### Films with (100) faces that contain copper: mean nearest-neighbour distance and surface energy

For 16 films with (100) faces that contain copper, the table gives the mean nearest-neighbour distance and surface energy that PET-OMat-S calculations in UPET yield.

```
crystal         crystal structure    film  mean nearest-neighbour distance (Å)  surface energy (J/m²)
Sr2CuO3(100)                 Immm   7.1 Å                               2.0846                  1.141
CoCuGe2(100)               Pmn2_1   7.0 Å                               2.3493                  1.280
CoCu2(100)                 I4/mmm   4.9 Å                               2.3782                  1.865
CuSbS2(100)                  Pnma   6.0 Å                               2.3792                  0.362
Mg2InCuS4(100)              I-42m  11.2 Å                               2.3989                  1.016
Ni3Cu(100)                 I4/mmm   3.5 Å                               2.4039                  2.131
Cu3SbSe4(100)               I-42m   8.4 Å                               2.4084                  0.505
Ni2Cu(100)                 I4/mmm   6.2 Å                               2.4089                  2.207
SrNiCuAs2(100)              I-4m2   4.1 Å                               2.4809                  0.709
ZnCu2(100)                 I4/mmm   6.6 Å                               2.5028                  1.468
YCu2Ge2(100)               I4/mmm   6.0 Å                               2.5207                  1.331
Al3Cu3Ru4(100)               C2/m  14.5 Å                               2.5278                  1.381
Ni2CuSn(100)                 Ama2   8.5 Å                               2.5536                  1.200
Cu3Ge(100)                   Pmmn  10.4 Å                               2.5917                  0.959
AlCu(100)                    C2/m   4.3 Å                               2.6082                  0.827
CuAg2Sn(100)               Pmn2_1   9.5 Å                               2.8055                  0.624
```

The mean nearest-neighbour distance does not follow the surface energy in any clear way here. Of all entries, Ni2Cu(100) has the highest surface energy, at 2.207 J/m², and CuSbS2(100) the lowest surface energy, at 0.362 J/m².